**Calculated values of effective hole mass and mean nearest-neighbour distance for crystals that contain germanium**

The table below lists 13 crystals that contain germanium together with their effective hole mass and mean nearest-neighbour distance, all of which were calculated with r2SCAN in GPAW.

```
crystal             hole mass (mₑ)  mean nearest-neighbour distance (Å)
GeO2 (P4_12_12)              2.604                                 1.76
SiGeO4 (P-42_1m)             1.306                                 1.79
GeC (zinc blende)            0.325                                 1.98
Ge2SnS4O2 (P1)               0.897                                 1.99
Ge4SnC (P2_1)                0.168                                 2.19
ZnCuAgGeS4 (I-4)             0.375                                 2.31
NaAgGeS3 (P2_1)              1.257                                 2.34
Si5Ge (Imm2)                 0.201                                 2.36
MgGeP2 (I-42d)               0.300                                 2.39
Si3Ge2Sn (Cm)                0.135                                 2.43
MgCu2GeSe4 (I-42m)           0.255                                 2.43
Ge5Te4S (Cm)                 0.254                                 2.70
Ge2SnTe2Se (P3m1)            0.203                                 2.82
```

On the whole, the mean nearest-neighbour distance and the effective hole mass move in opposite directions: where the mean nearest-neighbour distance is larger, the effective hole mass is mostly smaller, with some exceptions. Compare MgGeP2 with Ge4SnC: MgGeP2 has the larger mean nearest-neighbour distance, 2.39 Å against 2.19 Å, while its effective hole mass of 0.300 mₑ is larger than the 0.168 mₑ of Ge4SnC. Of all the crystals in the table, Ge2SnTe2Se has the largest mean nearest-neighbour distance, at 2.82 Å, whereas GeO2 has the smallest mean nearest-neighbour distance, at 1.76 Å.